### Crystals that contain magnesium: band gap, density and formation energy

Calculations with r2SCAN in VASP 6.6.1 give the band gap, density and formation energy of the 9 crystals that contain magnesium shown in the table. The mean atomic mass is not a result of the calculations. It follows directly from the chemical formula.

```
crystal       structure  band gap (eV)  density (g/cm³)  formation energy (eV/atom)  mean atomic mass (u)
Lu2MgO4          I4/mmm           3.90            9.054                      −3.350                 62.61
BaMgBr2F2            Cm           4.63            4.243                      −3.099                 59.91
MgSe          NiAs type           3.11            4.192                      −1.449                 51.64
Mg2ZnCdSe2S2       C2/m           1.10            4.795                      −1.075                 56.06
MgZnHgS3           P3m1           1.28            4.723                      −0.913                 64.41
MgCdTe2           I-42d           2.10            4.717                      −0.809                 97.98
Mg2Cd3Hg3Te8       P222           0.87            5.961                      −0.540                125.53
Mg2Ge2Te3Se3         Cm           0.00            4.883                      −0.428                 81.36
Mg4PbBi2P2       P4/mmm           0.00            5.242                      −0.261                 87.15
```

As a rule, though not without exception, a crystal with a larger band gap has a lower formation energy. An exception: MgCdTe2 has a larger band gap than Mg2ZnCdSe2S2 (2.10 eV and 1.10 eV), but the formation energy of MgCdTe2, −0.809 eV/atom, is higher than that of Mg2ZnCdSe2S2, −1.075 eV/atom. Whether every crystal in the list can be made is not decided by such calculations. Some of them are purely hypothetical.